Listed here are 11 crystals of three elements with their maximum atomic spin moments. The values come from calculations with HSE06, run in VASP 6.6.1. Structural relaxation preceded these calculations and was done with r2SCAN. The mean atomic mass is not a calculated result. It follows from the chemical formula.

```
crystal,structure,mean atomic mass (u),max. spin moment of an atom (μB)
CaMnO2,Pmmm,31.8,4.58
VFeO4,Cmcm,28.5,4.24
TaVO4,Cmmm,49.3,1.83
NiAuF6,P-3,46.2,1.71
VWO5,Pmn2_1,45.0,1.01
CdFe2O4,I4_1/amd,41.2,4.21
Ba6Ni5O15,R32,52.2,1.70
Y2NiO4,I4/mmm,42.9,1.71
CrSO6,P4/mmm,22.5,1.58
MnCdSe2,Cm,81.3,4.48
TiCoF6,Fm-3m,27.6,2.79
```

Across these crystals, maximum atomic spin moments and mean atomic masses vary without evident connection. Of the crystals listed, CaMnO2 has the largest maximum atomic spin moment, 4.58 μB, and VWO5 the smallest, 1.01 μB. The 3 crystals that contain nickel have a mean maximum atomic spin moment of 1.71 μB. The others average 3.09 μB.